## Substitution energy, density of states near the Fermi level and distance to the site's neighbours of point defects in crystals that contain niobium

This table holds calculated substitution energy, density of states near the Fermi level and distance to the site's neighbours for 6 point defects in crystals that contain niobium. The method is r2SCAN, the unnamed program.

| crystal | crystal structure | defect | substitution energy (eV) | DOS within 0.4 eV of the Fermi level (states/eV per atom) | mean distance to neighbours (Å) |
|---|---|---|---|---|---|
| Ta2Nb4C3 | Cm | W-doped, cell of 27 atoms | 0.701 | 0.33 | 2.1541 |
| NbN | NiAs type | As-doped, cell of 36 atoms | 5.624 | 0.22 | 2.3977 |
| Nb2C | CdI2 type | Bi-doped, cell of 27 atoms | 4.225 | 0.37 | 2.5814 |
| TaNb3Al12 | P2/m | Ni-doped, cell of 32 atoms | 1.120 | 0.30 | 2.7845 |
| Nb | bcc | Pd-doped, cell of 32 atoms | −0.692 | 1.28 | 2.8590 |
| Nb3Te | Pm-3n | I-doped, cell of 32 atoms | 2.190 | 0.52 | 2.9556 |

In most cases, the crystals with the higher density of states near the Fermi level also have the larger distance to the site's neighbours. Exceptions exist. For W-doped Ta2Nb4C3, the density of states near the Fermi level is 0.33 states/eV per atom and the distance to the site's neighbours 2.1541 Å, for As-doped NbN they are 0.22 states/eV per atom and 2.3977 Å, so the density of states near the Fermi level of W-doped Ta2Nb4C3 is higher while its distance to the site's neighbours is smaller. The density of states near the Fermi level is highest for Pd-doped Nb and lowest for As-doped NbN, at 1.28 states/eV per atom and 0.22 states/eV per atom.

Defect energies are for neutral defects, with atoms exchanged with the pure elements.